**Crystals of space group I4_1/a: density, band gap and lattice parameter a**

Values of density, band gap and lattice parameter a for 10 crystals of space group I4_1/a follow. They were calculated with r2SCAN+SOC in the unnamed plane-wave code. Mean atomic masses follow from the formulas, not from the calculations.

| crystal | density (g/cm³) | band gap (eV) | a (Å) | mean atomic mass (u) |
|---|---|---|---|---|
| CaWS4 | 3.994 | 1.16 | 6.226 | 58.7 |
| SrWS4 | 4.183 | 1.45 | 6.374 | 66.6 |
| CaMoO4 | 4.274 | 3.80 | 5.226 | 33.3 |
| SrMoO4 | 4.686 | 4.16 | 5.411 | 41.3 |
| BaMoO4 | 4.909 | 4.50 | 5.616 | 49.5 |
| AgTcO4 | 5.525 | 1.67 | 5.290 | 44.8 |
| MoPbO4 | 6.804 | 2.84 | 5.453 | 61.2 |
| HfTiO4 | 7.577 | 3.70 | 4.943 | 48.4 |
| ZrHfO4 | 8.252 | 4.87 | 5.075 | 55.6 |
| HfGeO4 | 8.449 | 4.99 | 4.853 | 52.5 |

Band gap and density tend to rise together. CaMoO4 is an exception: its band gap is larger than that of AgTcO4 (3.80 eV against 1.67 eV), yet its density is lower (4.274 g/cm³ against 5.525 g/cm³). Another exception: SrMoO4 exceeds MoPbO4 in band gap (4.16 eV against 2.84 eV), while its density of 4.686 g/cm³ is lower than the 6.804 g/cm³ of MoPbO4.